# Calculated band gaps of crystals of space group Imm2

Here we compare 10 crystals of space group Imm2 in terms of their band gaps. The values were computed with PBE, using GPAW. The geometries used here come from an earlier relaxation with r2SCAN. The mean atomic mass is included for reference. It comes from the formula, not from the calculations.

```
crystal     band gap (eV)  mean atomic mass (u)
HfSi2SnO8            3.02                    40
Zn2BeSeS2            2.59                    47
Al2GaSb2As           0.57                    74
Sc2GeTe3Se           0.24                    89
Ga3Sb2P              0.18                    81
TiNbMo2              0.00                    83
W4Si7Ge              0.00                    84
In3SbP2              0.00                    88
GeSn2Pb3             0.00                   155
Ta2W2Si7Ge           0.00                    83
```

On the whole, the mean atomic mass is lower in crystals whose band gap is larger, although not in every case. One exception is Sc2GeTe3Se: its band gap of 0.24 eV is larger than that of TiNbMo2 (0.00 eV), but its mean atomic mass, 89 u, is higher than the 83 u of TiNbMo2. The 4 crystals that contain germanium have a mean band gap of 0.06 eV, the others one of 1.06 eV.